# Crystals that contain arsenic: density and mean nearest-neighbour distance

The table lists density and mean nearest-neighbour distance for 10 crystals that contain arsenic, all calculated with PET-OMAD-S in UPET 0.3.1.

```
crystal        structure  density (g/cm³)  mean nearest-neighbour distance (Å)
AlGa5In2As6N2         Cm             5.46                                 2.22
AlGaAsP               Cm             3.91                                 2.38
Al2Ga3As5          I-4m2             4.64                                 2.46
CdGeAs2            P-4m2             5.52                                 2.51
Mg6BiAs3            R-3m             3.87                                 2.68
Zn2AsI             P-6m2             6.34                                 2.69
SrAu2As2          P4/nmm             9.73                                 2.74
Na2AuAs             Cmcm             5.95                                 2.75
Sb2As2Te5Se           Cm             6.52                                 2.84
SbAs           CsCl type             7.45                                 3.05
```

At the top of the range, SbAs reaches a mean nearest-neighbour distance of 3.05 Å. At the bottom stands AlGa5In2As6N2 with 2.22 Å. Crystals with a higher density mostly have a larger mean nearest-neighbour distance as well, though not without exceptions. Against the trend, the mean nearest-neighbour distance of AlGa5In2As6N2 (2.22 Å) is smaller than that of Mg6BiAs3 (2.68 Å), even though the density of AlGa5In2As6N2 is higher, 5.46 g/cm³ against 3.87 g/cm³.